# Work function and density of states near the Fermi level for a set of films that contain zirconium

Calculations with PBE in VASP were carried out for 15 films that contain zirconium. The table gives the resulting work function and density of states near the Fermi level.

```json
[
  {"crystal": "Zr3VO8(001)", "crystal structure": "Immm", "film": "10.2 Å", "work function (eV)": 4.66, "DOS within 0.2 eV of the Fermi level (states/eV per atom)": 0.2},
  {"crystal": "ZrInCN(110)", "crystal structure": "–", "film": "9 Å, In at the surface", "work function (eV)": 3.54, "DOS within 0.2 eV of the Fermi level (states/eV per atom)": 0.2},
  {"crystal": "Zr2GaInC2N2(110)", "crystal structure": "–", "film": "9 Å, Ga at the surface", "work function (eV)": 3.91, "DOS within 0.2 eV of the Fermi level (states/eV per atom)": 0.3},
  {"crystal": "ZrNbC2(001)", "crystal structure": "–", "film": "9 Å, Zr at the surface", "work function (eV)": 3.37, "DOS within 0.2 eV of the Fermi level (states/eV per atom)": 0.3},
  {"crystal": "ZrWN2(11-20)", "crystal structure": "P-6m2", "film": "7.3 Å", "work function (eV)": 2.86, "DOS within 0.2 eV of the Fermi level (states/eV per atom)": 0.3},
  {"crystal": "Zr2Hf3N5(100)", "crystal structure": "C2/m", "film": "14.0 Å", "work function (eV)": 3.91, "DOS within 0.2 eV of the Fermi level (states/eV per atom)": 0.3},
  {"crystal": "Zr2HfN3(001)", "crystal structure": "Immm", "film": "14.6 Å", "work function (eV)": 2.87, "DOS within 0.2 eV of the Fermi level (states/eV per atom)": 0.4},
  {"crystal": "Zr2NbN3(10-10)", "crystal structure": "P-3m1", "film": "11.1 Å", "work function (eV)": 3.77, "DOS within 0.2 eV of the Fermi level (states/eV per atom)": 0.5},
  {"crystal": "ZrHfNbN3(11-20)", "crystal structure": "P3m1", "film": "4.8 Å", "work function (eV)": 3.54, "DOS within 0.2 eV of the Fermi level (states/eV per atom)": 0.5},
  {"crystal": "ZrPtGe2(100)", "crystal structure": "Pmn2_1", "film": "4.1 Å", "work function (eV)": 4.48, "DOS within 0.2 eV of the Fermi level (states/eV per atom)": 0.6},
  {"crystal": "ZrTi3N4(010)", "crystal structure": "C2/m", "film": "4.6 Å", "work function (eV)": 3.11, "DOS within 0.2 eV of the Fermi level (states/eV per atom)": 0.6},
  {"crystal": "ZrHf2TiSi4(010)", "crystal structure": "–", "film": "11 Å, Ti at the surface", "work function (eV)": 4.18, "DOS within 0.2 eV of the Fermi level (states/eV per atom)": 0.6},
  {"crystal": "Zr4CuHg(101)", "crystal structure": "P4/mmm", "film": "12.4 Å", "work function (eV)": 3.34, "DOS within 0.2 eV of the Fermi level (states/eV per atom)": 1.0},
  {"crystal": "Zr2Ti9Sn(0001)", "crystal structure": "–", "film": "7 Å, Zr at the surface", "work function (eV)": 4.06, "DOS within 0.2 eV of the Fermi level (states/eV per atom)": 1.9},
  {"crystal": "Zr3Al(111)", "crystal structure": "Cu3Au type", "film": "5.1 Å", "work function (eV)": 3.97, "DOS within 0.2 eV of the Fermi level (states/eV per atom)": 2.0}
]
```

The work function ranges from 2.86 eV for ZrWN2(11-20) to 4.66 eV for Zr3VO8(001). No clear relation between the work function and the density of states near the Fermi level is apparent in this table. The mean work function is 3.44 eV among the 8 crystals that contain nitrogen and 4.01 eV among those that do not. Although the work function is almost identical for Zr2Hf3N5(100) and Zr3Al(111), at 3.91 eV and 3.97 eV, their density of states near the Fermi level differs markedly: 0.3 states/eV per atom against 2.0 states/eV per atom.